**Table of work function and density of states near the Fermi level for films that contain titanium**

The table lists the work function and density of states near the Fermi level of 18 films that contain titanium, calculated with PBE in Quantum ESPRESSO.

```
crystal	crystal structure	film	work function (eV)	DOS within 0.2 eV of the Fermi level (states/eV per atom)
TiIrO4(100)	I-4m2	7.7 Å	5.82	0.4
TiSi2(001)	Cmcm	9.0 Å	4.50	0.4
Zr3Ti2Si10(001)	–	9 Å, Ti at the surface	4.60	0.4
Ti3Nb3Se2O10(100)	–	10 Å, Se at the surface	5.06	0.5
ZrTiSi2Ge2(100)	C2	4.4 Å	4.46	0.6
TiSi(100)	–	10 Å, Si at the surface	2.99	0.6
Ti4CN(100)	C2/m	4.5 Å	3.81	0.6
TiPdSi2(010)	P2_1/m	7.1 Å	4.52	0.6
TiVSi4(001)	P2/c	6.1 Å	4.28	0.6
TiIrSi2(010)	Pmc2_1	14.0 Å	4.68	0.6
TiNbN2(11-20)	P-6m2	8.9 Å	3.90	0.7
TiGa3(100)	I4/mmm	9.5 Å	4.36	0.7
Ti4GaSi2Ge(010)	–	10 Å, Ge at the surface	4.06	0.8
Ti2CN(10-10)	P-3m1	5.2 Å	2.96	0.8
TiAl(11-20)	WC type	7.2 Å	3.37	0.9
Ti2CuSi(010)	–	7 Å, Cu at the surface	4.01	1.1
TiNbSi2(100)	Immm	3.6 Å	3.62	1.2
Ti2Ta9(111)	–	10 Å, Ti at the surface	3.37	1.4
```

A higher density of states near the Fermi level is, for the most part, accompanied by a smaller work function. The tendency does not hold for Ti4GaSi2Ge(010) and TiSi(100). Although Ti4GaSi2Ge(010) has a higher density of states near the Fermi level (0.8 states/eV per atom, compared with 0.6 states/eV per atom), its work function is larger: 4.06 eV against 2.99 eV. Among the crystals, 3 contain nitrogen. Their work functions average 3.56 eV, those of the others 4.25 eV. With 5.82 eV, TiIrO4(100) has the largest work function of all, while the work function of Ti2CN(10-10), 2.96 eV, is the smallest in the table.